**Table of density and mean nearest-neighbour distance, crystals that contain nitrogen**

Calculations with PET-OMat-S in UPET gave density and mean nearest-neighbour distance for 11 crystals that contain nitrogen. The results are listed below. The mean atomic mass is not a calculated result. It follows from the formula.

| crystal | density (g/cm³) | mean atomic mass (u) | mean nearest-neighbour distance (Å) |
|---|---|---|---|
| ScAl2GaN4 (P2/m) | 4.874 | 28 | 2.0805 |
| Zr5HfN6 (P-6m2) | 8.232 | 60 | 2.2916 |
| ZrTi2CrN4 (P2/m) | 6.068 | 37 | 2.1338 |
| AlBAsN (Pmm2) | 4.210 | 32 | 1.8238 |
| TiTa2NbN4 (P3m1) | 11.026 | 70 | 2.1883 |
| Al2InAsN2 (Imm2) | 4.853 | 45 | 2.0827 |
| In3PN2 (P3m1) | 5.829 | 67 | 2.2675 |
| MgZn3Si4N8 (P1) | 4.338 | 28 | 1.8307 |
| MgAl2N2 (R-3m) | 3.087 | 21 | 2.0165 |
| Mn3GaN (Pm-3m) | 7.654 | 50 | 2.0454 |
| GeSn5N8 (Pm) | 5.719 | 56 | 1.9981 |

The mean nearest-neighbour distance is largest for Zr5HfN6 (2.2916 Å) and smallest for AlBAsN (1.8238 Å). Sorted by mean nearest-neighbour distance, the crystals show a mostly rising density. A crystal with a larger mean nearest-neighbour distance usually has a higher density. Al2InAsN2 does not follow this. Its mean nearest-neighbour distance is larger than that of Mn3GaN, 2.0827 Å against 2.0454 Å. Yet its density is lower: 4.853 g/cm³ against 7.654 g/cm³.